The following table gives calculated density of states near the Fermi level and mean nearest-neighbour distance for 9 crystals that contain tantalum. The calculations used r2SCAN+D3(BJ)+SOC and were carried out in the unnamed code. The mean atomic mass follows from the formula, so it does not depend on the method used.

```
crystal,structure,DOS within 0.2 eV of the Fermi level (states/eV per atom),mean nearest-neighbour distance (Å),mean atomic mass (u)
Ta2C,Pnnm,0.208,2.16,125
Ta5NbC3,P31m,0.212,2.18,115
Ta3B2,P4/mbm,0.245,2.23,113
HfTi2TaN4,Pmm2,0.407,2.15,64
Ta2C,R-3m,0.481,2.17,125
Ta2Mo3,I4/mmm,0.516,2.73,130
TaMo,Cmmm,0.673,2.73,138
Ti3Ta3SiGe2,P-62m,0.734,2.57,96
TaV2,cubic Laves,1.285,2.64,94
```

The table shows a positive tendency between density of states near the Fermi level and mean nearest-neighbour distance. A higher density of states near the Fermi level mostly comes with a larger mean nearest-neighbour distance. A counterexample: HfTi2TaN4 (density of states near the Fermi level 0.407 states/eV per atom, mean nearest-neighbour distance 2.15 Å) and Ta5NbC3 (density of states near the Fermi level 0.212 states/eV per atom, mean nearest-neighbour distance 2.18 Å). The density of states near the Fermi level of HfTi2TaN4 is higher, yet its mean nearest-neighbour distance is smaller.